For 14 crystals that contain carbon, we calculate the Fermi velocities with WC, running the calculations in FLEUR, and collect the results in the table below. All calculations start from crystal structures that PBEsol has already relaxed. The mean atomic mass is simple arithmetic on the formula, not an output of the calculations.

```
crystal	structure	mean atomic mass (u)	mean Fermi velocity (×10⁵ m/s)
NbVC2	P-6m2	42	4.33
HfTaCN	P3m1	96	4.99
NbWC	R3m	96	5.06
VC	rock salt	31	4.81
TaSiC2	P3m1	58	3.19
HfTiCN	P4/mmm	63	6.86
TaSiC2	R3m	58	3.71
GaAgC	half-Heusler	63	6.23
HfTiC2	P4/mmm	63	5.26
NbWC2	P4/mmm	75	8.13
TiSiCN	P4/mmm	25	6.80
HfMoC	P3m1	95	2.21
TiTaCN	P4/mmm	64	8.04
HfNbCN	P3m1	74	4.79
```

We find no obvious pattern linking the mean atomic mass to the Fermi velocity across the table.